### Crystals that contain chlorine and their bulk modulus, effective electron mass and shear modulus

The table below lists the bulk modulus, effective electron mass and shear modulus of 17 crystals that contain chlorine, calculated with LDA in SIESTA.

```
crystal     structure  bulk modulus (GPa)  electron mass (mₑ)  shear modulus (GPa)
Y3BiCl12        Im-3m               42.84                0.47                   17
Na4H3Cl         Pm-3m               27.84                0.44                   20
Ba3SrCl8        Pm-3m               42.39                0.44                   15
NaLiCl2        P4/mmm               34.85                0.41                   21
Li6IBrCl4        Cmmm               34.49                0.39                   24
BaSr3Cl8        Pm-3m               43.87                0.37                   15
Li4I3Cl          P3m1               16.71                0.36                    5
LiAgCl2          R-3m               48.31                0.36                   14
Mg2BrCl3         P3m1               26.73                0.33                   15
Zn3CdCl8         R-3m               30.54                0.33                   14
Mg4AsCl5        P-62m               41.94                0.29                   10
LiCuBrCl           Pm               40.34                0.28                    7
Mg4AsBr4Cl        P-6               37.52                0.25                    9
YBi3Cl12        Im-3m               39.28                0.24                   15
Cu4ICl3         P-43m               62.77                0.24                   11
Cu4BrCl3        P-43m               68.82                0.23                   10
Cu4Br3Cl        P-43m               63.50                0.19                   10
```

The largest effective electron mass in the table belongs to Y3BiCl12 (0.47 mₑ), the smallest to Cu4Br3Cl (0.19 mₑ). Where the shear modulus is higher, the effective electron mass is usually larger too. One pair that goes against it is YBi3Cl12 (shear modulus 15 GPa, effective electron mass 0.24 mₑ) and Li4I3Cl (shear modulus 5 GPa, effective electron mass 0.36 mₑ). YBi3Cl12 has the higher shear modulus, yet its effective electron mass is smaller.